Here are 8 hafnium vacancies in crystals that contain oxygen, each with its maximum atomic spin moment and maximum gap near the Fermi level. The numbers come from calculations with r2SCAN, run in GPAW.

```
crystal    crystal structure                                      defect  max. spin moment of an atom (μB)  max. gap near the Fermi level (eV)
HfO2                P4_2/mnm                Hf vacancy, cell of 23 atoms                              0.50                                3.75
Mg2Hf3O8              P6_3mc                Hf vacancy, cell of 25 atoms                              0.45                                3.64
Hf2SiGeO8                I-4  Hf vacancy (site 1 of 2), cell of 23 atoms                              0.46                                3.36
ZrHf2TiO8              P-42m                Hf vacancy, cell of 23 atoms                              0.39                                2.82
ZrHf3O8                P-42m  Hf vacancy (site 2 of 2), cell of 23 atoms                              0.49                                2.67
ZrHfO4                 P-4m2                Hf vacancy, cell of 23 atoms                              0.49                                2.45
Hf2GeSnO8               Pmmm  Hf vacancy (site 2 of 3), cell of 23 atoms                              0.39                                2.09
HfTiO4              P2_12_12                Hf vacancy, cell of 23 atoms                              0.48                                1.95
```

In this table, the maximum atomic spin moment and the maximum gap near the Fermi level show no clear relation.